### Elastic constant C13, density, shear modulus and maximum zone-centre phonon frequency without LO shift across a set of crystals of three elements

The table lists elastic constant C13, density, shear modulus and maximum zone-centre phonon frequency without LO shift for 18 crystals of three elements, all calculated with MACE-MPA-0+D3(BJ) in MACE 0.3.16.

```json
[
  {"crystal": "GaTlS2", "structure": "P3m1", "C13 (GPa)": 3.6, "density (g/cm³)": 5.7, "shear modulus (GPa)": 16, "max. phonon at Γ, no LO shift (cm⁻¹)": 311.14},
  {"crystal": "Cs3AgO", "structure": "P6_3/mmc", "C13 (GPa)": 4.0, "density (g/cm³)": 4.6, "shear modulus (GPa)": 9, "max. phonon at Γ, no LO shift (cm⁻¹)": 289.23},
  {"crystal": "TiSn4S10", "structure": "P-3m1", "C13 (GPa)": 14.9, "density (g/cm³)": 4.3, "shear modulus (GPa)": 26, "max. phonon at Γ, no LO shift (cm⁻¹)": 361.89},
  {"crystal": "La2GeCl2", "structure": "R-3m", "C13 (GPa)": 16.0, "density (g/cm³)": 4.8, "shear modulus (GPa)": 14, "max. phonon at Γ, no LO shift (cm⁻¹)": 213.86},
  {"crystal": "MoTeSe", "structure": "P6_3mc", "C13 (GPa)": 21.1, "density (g/cm³)": 7.5, "shear modulus (GPa)": 27, "max. phonon at Γ, no LO shift (cm⁻¹)": 304.61},
  {"crystal": "GeBiTe3", "structure": "R-3", "C13 (GPa)": 22.0, "density (g/cm³)": 6.9, "shear modulus (GPa)": 17, "max. phonon at Γ, no LO shift (cm⁻¹)": 269.06},
  {"crystal": "Mg2AsCl", "structure": "P3m1", "C13 (GPa)": 29.0, "density (g/cm³)": 2.9, "shear modulus (GPa)": 14, "max. phonon at Γ, no LO shift (cm⁻¹)": 322.05},
  {"crystal": "MgZnSe2", "structure": "P6_3mc", "C13 (GPa)": 36.5, "density (g/cm³)": 4.2, "shear modulus (GPa)": 20, "max. phonon at Γ, no LO shift (cm⁻¹)": 327.69},
  {"crystal": "Al6GaSb7", "structure": "R3m", "C13 (GPa)": 37.5, "density (g/cm³)": 4.4, "shear modulus (GPa)": 26, "max. phonon at Γ, no LO shift (cm⁻¹)": 299.21},
  {"crystal": "In5As3P2", "structure": "R3m", "C13 (GPa)": 40.2, "density (g/cm³)": 5.2, "shear modulus (GPa)": 23, "max. phonon at Γ, no LO shift (cm⁻¹)": 328.33},
  {"crystal": "Al5InP6", "structure": "P3m1", "C13 (GPa)": 50.5, "density (g/cm³)": 2.9, "shear modulus (GPa)": 39, "max. phonon at Γ, no LO shift (cm⁻¹)": 453.05},
  {"crystal": "NaCoO2", "structure": "R-3m", "C13 (GPa)": 59.5, "density (g/cm³)": 4.9, "shear modulus (GPa)": 62, "max. phonon at Γ, no LO shift (cm⁻¹)": 459.04},
  {"crystal": "Ge2CO2", "structure": "I-4m2", "C13 (GPa)": 60.4, "density (g/cm³)": 5.1, "shear modulus (GPa)": 58, "max. phonon at Γ, no LO shift (cm⁻¹)": 662.39},
  {"crystal": "NaSbO3", "structure": "P4/mbm", "C13 (GPa)": 72.8, "density (g/cm³)": 5.5, "shear modulus (GPa)": 99, "max. phonon at Γ, no LO shift (cm⁻¹)": 775.27},
  {"crystal": "MgSiO3", "structure": "R32", "C13 (GPa)": 109.2, "density (g/cm³)": 3.8, "shear modulus (GPa)": 125, "max. phonon at Γ, no LO shift (cm⁻¹)": 826.87},
  {"crystal": "YAlN2", "structure": "P-4m2", "C13 (GPa)": 129.7, "density (g/cm³)": 4.3, "shear modulus (GPa)": 26, "max. phonon at Γ, no LO shift (cm⁻¹)": 584.65},
  {"crystal": "Ce2SnO6", "structure": "P-3m1", "C13 (GPa)": 157.6, "density (g/cm³)": 7.2, "shear modulus (GPa)": 67, "max. phonon at Γ, no LO shift (cm⁻¹)": 531.58},
  {"crystal": "TiSiO4", "structure": "I4_1md", "C13 (GPa)": 181.9, "density (g/cm³)": 4.2, "shear modulus (GPa)": 143, "max. phonon at Γ, no LO shift (cm⁻¹)": 880.79}
]
```

In most cases, the maximum zone-centre phonon frequency without LO shift is higher where the elastic constant C13 is higher. Al6GaSb7 runs against this: its elastic constant C13 is higher than that of TiSn4S10 (37.5 GPa against 14.9 GPa), yet its maximum zone-centre phonon frequency without LO shift, 299.21 cm⁻¹, is lower than the 361.89 cm⁻¹ of TiSn4S10.

The 7 crystals that contain oxygen have a mean elastic constant C13 of 92.2 GPa, the others one of 36.5 GPa. TiSiO4 shows the highest elastic constant C13 here (181.9 GPa), GaTlS2 the lowest (3.6 GPa).